On the change in volume per atom, maximum gap near the Fermi level and substitution energy of gallium-doped crystals

For 8 gallium-doped crystals, the change in volume per atom, maximum gap near the Fermi level and substitution energy were calculated with r2SCAN in VASP 6.6.1, and the results are collected in the following table.

| crystal | crystal structure | defect | change in volume (%) | max. gap near the Fermi level (eV) | substitution energy (eV) |
|---|---|---|---|---|---|
| Sr2MnO4 | I4/mmm | Ga-doped, cell of 28 atoms | 1.431 | 1.2 | 1.97 |
| ZrHfGe2O8 | I-4 | Ga-doped, cell of 24 atoms | 0.912 | 4.6 | 1.69 |
| Si5Ge6Sn | Pm | Ga-doped, cell of 24 atoms | 0.511 | 0.5 | 0.11 |
| AlN | wurtzite | Ga-doped, cell of 48 atoms | 0.422 | 4.8 | 2.06 |
| Ba2HfTiO6 | Fm-3m | Ga-doped, cell of 40 atoms | -1.079 | 2.9 | 7.82 |
| InAgSe2 | I-42d | Ga-doped, cell of 40 atoms | -1.223 | 0.4 | 0.01 |
| SnC | zinc blende | Ga-doped, cell of 32 atoms | -1.416 | 1.1 | 0.11 |
| Cu2ZnSnS4 | I-42m | Ga-doped, cell of 32 atoms | -1.652 | 0.5 | -0.85 |

- The values of the maximum gap near the Fermi level extend from 0.4 eV, obtained for Ga-doped InAgSe2, up to 4.8 eV, obtained for Ga-doped AlN.
- Crystals with a larger maximum gap near the Fermi level tend to have a higher substitution energy as well.
- The tendency does not hold for Ga-doped ZrHfGe2O8 and Ga-doped Sr2MnO4. Here Ga-doped ZrHfGe2O8 has the larger maximum gap near the Fermi level (4.6 eV, against 1.2 eV for Ga-doped Sr2MnO4), but its substitution energy, 1.69 eV, is lower than the 1.97 eV found for Ga-doped Sr2MnO4.
- The 3 crystals that contain tin have a mean maximum gap near the Fermi level of 0.7 eV, while the mean for the remaining crystals is 2.8 eV.

The defect energies refer to neutral defects, with atoms exchanged with the pure elements.